# Crystals of two elements compared by density and mean nearest-neighbour distance

For 11 crystals of two elements, the density and mean nearest-neighbour distance listed here come from calculations with PBEsol+D3, carried out in SIESTA 5.4.2. The mean atomic mass does not come from the calculations at all but simply from the composition in the formula.

| crystal | structure | density (g/cm³) | mean atomic mass (u) | mean nearest-neighbour distance (Å) |
|---|---|---|---|---|
| BeO | P4_2/mnm | 2.929 | 12.51 | 1.611 |
| AlN | WC type | 3.838 | 20.49 | 2.076 |
| KO | P-62m | 2.652 | 27.55 | 2.075 |
| ZnF2 | rutile | 4.986 | 34.46 | 2.003 |
| CdCl2 | R-3m | 4.287 | 61.10 | 2.629 |
| Cu2Se | Pn-3m | 5.095 | 68.69 | 2.218 |
| InS | Pnnm | 5.430 | 73.44 | 2.536 |
| MgI2 | CdI2 type | 4.639 | 92.70 | 2.918 |
| GaSb | zinc blende | 5.562 | 95.74 | 2.648 |
| Sb2Se3 | R-3m | 6.130 | 96.09 | 2.847 |
| CdI2 | P6_3mc | 5.915 | 122.07 | 2.974 |

- At one end of the range stands CdI2, whose mean nearest-neighbour distance of 2.974 Å is the largest here. At the other end is BeO, with 1.611 Å.
- Broadly speaking, a larger mean nearest-neighbour distance goes hand in hand with a higher mean atomic mass in this table.
- The trend does not always hold. AlN has a larger mean nearest-neighbour distance than ZnF2 (2.076 Å against 2.003 Å), yet its mean atomic mass is lower: 20.49 u compared with 34.46 u.